### Platinum-doped crystals: computed substitution energy and gap between filled and empty levels

PBEsol calculations with VASP 6.6.1 were performed for 6 platinum-doped crystals, and the resulting substitution energy and gap between filled and empty levels are given in the table.

```
crystal,crystal structure,defect,substitution energy (eV),gap between filled and empty levels (eV)
SrLiTiH6,F-43m,"Pt-doped, cell of 36 atoms",-2.687,0.000
NiRuGe2,Pmn2_1,"Pt-doped, cell of 32 atoms",-0.026,0.000
Ge3N4,P6_3/m,"Pt-doped, cell of 28 atoms",4.850,0.434
CdSiP2,I-42d,"Pt-doped, cell of 40 atoms",0.206,0.441
NaHF2,R-3m,"Pt-doped, cell of 32 atoms",7.377,1.086
ZrO2,P4_2/nmc,"Pt-doped, cell of 48 atoms",10.081,2.280
```

A higher substitution energy is generally accompanied by a larger gap between filled and empty levels, although the trend is not strict. One counterexample is found in Pt-doped Ge3N4, whose substitution energy is higher than that of Pt-doped CdSiP2 (4.850 eV against 0.206 eV) while its gap between filled and empty levels is smaller (0.434 eV against 0.441 eV). Only neutral defects are included, and the pure elements are taken as the reservoir for exchanged atoms.